**Calculated maximum atomic spin moments for crystals of space group Cmmm**

This table covers 15 crystals of space group Cmmm. It shows maximum atomic spin moments. These were computed with r2SCAN, using VASP. The structures used here come from an earlier relaxation with PBE+U. The mean atomic mass is not a calculated result. It follows from the formula. Keep in mind that some of these crystals exist only on paper. The calculations do not show which ones can be made.

```
crystal      mean atomic mass (u)  max. spin moment of an atom (μB)
NaMn2F7                     26.59                              3.76
Ti3VO6                      29.05                              2.56
KNi4O5F                     33.90                              1.49
Rb4Mg3NiF12                 35.07                              1.78
MnRh3O6                     45.97                              4.29
Ba5Ti4VO15                  46.76                              1.00
Ba2YFe4O8                   47.66                              3.88
Ta2VCrO8                    49.40                              2.89
Sr4FeWO8                    51.30                              3.73
BaLuMn2O6                   51.82                              3.40
LiLa4CrO8                   53.04                              2.74
Ba2NiCu2O5                  54.04                              1.13
La4CoCuO8                   57.58                              2.53
Ba4NbMnO8                   58.94                              3.75
CoPt2IrO6                   73.73                              2.71
```

Mean atomic mass does not tell us much about maximum atomic spin moment here. There is no clear pattern.